The table below covers 17 crystals of space group Pmm2. The bulk modulus, formation energy and Young's modulus in it were calculated with PET-MAD-S 1.6+D3(BJ), using UPET 0.3.1.

| crystal | bulk modulus (GPa) | formation energy (eV/atom) | Young's modulus (GPa) |
|---|---|---|---|
| YSc3In2N6 | 190.14 | -1.47 | 301.34 |
| Ti2PdPtSiGe | 155.31 | -0.82 | 169.00 |
| Be3HgSe2S2 | 78.32 | -0.84 | 101.18 |
| AlGaIn2P4 | 74.15 | -0.47 | 97.88 |
| Be2Cd2SeS3 | 73.78 | -0.93 | 75.63 |
| Al4As3P | 72.53 | -0.62 | 105.70 |
| Zn3HgSe2S2 | 65.81 | -0.76 | 61.95 |
| Al2In2SbAsP2 | 64.31 | -0.39 | 81.37 |
| AlGaIn2As4 | 62.59 | -0.43 | 81.51 |
| MgZn2CdTeS3 | 61.48 | -1.02 | 61.38 |
| Mg2Zn2TeS3 | 60.62 | -1.20 | 63.66 |
| In6Sb2As3P | 54.55 | -0.29 | 63.60 |
| Mg3HgSe2S2 | 53.36 | -1.25 | 47.67 |
| AlGaIn2Sb4 | 46.94 | -0.20 | 59.22 |
| Cd4Te2SeS | 46.35 | -0.65 | 37.12 |
| MgCd3Te2SeS | 45.82 | -0.82 | 40.37 |
| Mg2Cd2Te2SeS | 45.39 | -0.97 | 41.18 |

If you try to match formation energy against bulk modulus, nothing systematic comes out here. Look at AlGaIn2P4 -0.47 eV/atom, AlGaIn2As4 -0.43 eV/atom, AlGaIn2Sb4 -0.20 eV/atom. Going down the group, the formation energy rises every time. Averaged over the 3 crystals that contain antimony, the formation energy is -0.29 eV/atom, while the others come to -0.88 eV/atom.